## Formation energy, density and mean nearest-neighbour distance for a set of crystals of space group Pm-3n

The following 6 crystals of space group Pm-3n were calculated with PBEsol in the unnamed code, and the table gives their formation energy, density and mean nearest-neighbour distance. Mean atomic masses in the table are derived from the formulae, not from the calculations.

| crystal | formation energy (eV/atom) | density (g/cm³) | mean atomic mass (u) | mean nearest-neighbour distance (Å) |
|---|---|---|---|---|
| Pt3O4 | -0.5134 | 12.4 | 93 | 1.9708 |
| PtW3 | -0.0089 | 20.0 | 187 | 2.5666 |
| Ti3Sn | -0.3525 | 6.3 | 66 | 2.6648 |
| Cr3Pt | -0.0234 | 11.8 | 88 | 2.3764 |
| Ti3Au | -0.4153 | 8.8 | 85 | 2.5953 |
| Ti3In | -0.1769 | 6.2 | 65 | 2.6666 |

- In general, the density is lower where the mean nearest-neighbour distance is larger. The relation is a tendency, not a rule.
- A counterexample is PtW3 against Pt3O4: its mean nearest-neighbour distance is larger (2.5666 Å against 1.9708 Å), but its density of 20.0 g/cm³ is higher than the 12.4 g/cm³ of Pt3O4.
- The largest mean nearest-neighbour distance in the table belongs to Ti3In (2.6666 Å), the smallest to Pt3O4 (1.9708 Å).